Below are HSE06 values of band gaps for 6 crystals that contain carbon, obtained with VASP 6.6.1. All crystal structures had been relaxed with PBE prior to these calculations. Mean atomic masses derive from the chemical formulas, not from the calculations.

```
crystal,structure,band gap (eV),mean atomic mass (u)
VTl2CS,P-6m2,0.00,100.75
Si3Sn2C5,P3m1,1.84,38.17
BC2N,Pmm2,2.77,12.21
ZrC,zinc blende,0.90,51.62
Hf3SnC4,P-43m,1.50,87.78
SiGeAs8C4,P-43m,0.00,53.44
```

Where the mean atomic mass is higher, the band gap is usually smaller. Compared with ZrC, Hf3SnC4 has a higher mean atomic mass, 87.78 u against 51.62 u, but a larger band gap, 1.50 eV against 0.90 eV.